**Band gaps in crystals of space group P6_3mc**

The band gaps of 8 crystals of space group P6_3mc were calculated with r2SCAN in VASP 6.6.1 and are tabulated below. Before these calculations, the structures were relaxed with PBEsol. The column for mean atomic mass reflects the formula alone, not the calculations.

```
crystal	mean atomic mass (u)	band gap (eV)
MgS	28	4.160
KSnP	63	1.234
MgScPtSi	73	0.000
KSnAs	78	0.773
KSnSb	93	0.624
MgTlGe	100	0.000
CeAuSn	152	0.000
CeHgSn	153	0.000
```

A larger band gap tends to go with a lower mean atomic mass. The tendency does not hold for KSnSb and MgScPtSi: the band gap of KSnSb is larger (0.624 eV against 0.000 eV), while its mean atomic mass is higher (93 u against 73 u). The band gap decreases steadily down the group: KSnP 1.234 eV, KSnAs 0.773 eV, KSnSb 0.624 eV.